**Computed density and mean nearest-neighbour distance for crystals that contain bismuth**

For 12 crystals that contain bismuth, the table lists density and mean nearest-neighbour distance. These are calculated values, obtained with LDA in VASP. Unlike the other values, the mean atomic mass does not depend on the calculations, only on the formula.

```
crystal,mean atomic mass (u),density (g/cm³),mean nearest-neighbour distance (Å)
Bi4Te3S3 (Immm),131,8.0,2.8954
GeBi2Sb2Te7 (P-3m1),136,7.4,3.0175
Ti2Bi2O7 (Fd-3m),57,7.8,2.0281
In4Bi3Sb (I4mm),151,8.9,3.0386
Ba2NbBiO6 (P4/mmm),67,7.2,2.2460
Bi2Te (P-3m1),182,9.1,3.0745
PtBi (NiAs type),202,15.1,2.7924
La2TiBiO6 (Fm-3m),63,7.4,2.1456
CaMg2Bi2 (P-3m1),101,5.9,2.9527
Al2BiSb (R3m),96,5.3,2.6747
AuBiH4 (Cmmm),68,9.2,1.8494
Bi2Sb2Te2Se3S (Pm),119,7.1,2.8379
```

Bi2Te has the largest mean nearest-neighbour distance in the table, at 3.0745 Å, and AuBiH4 the smallest, at 1.8494 Å. Broadly, the higher the mean atomic mass, the larger the mean nearest-neighbour distance, though the rule is not strict. The trend breaks down for PtBi and GeBi2Sb2Te7. Although PtBi has the higher mean atomic mass of the two (202 u and 136 u), its mean nearest-neighbour distance is smaller than that of GeBi2Sb2Te7 (2.7924 Å and 3.0175 Å). Bear in mind that these calculations say nothing about whether every one of these crystals can be made. Some are known only as predictions.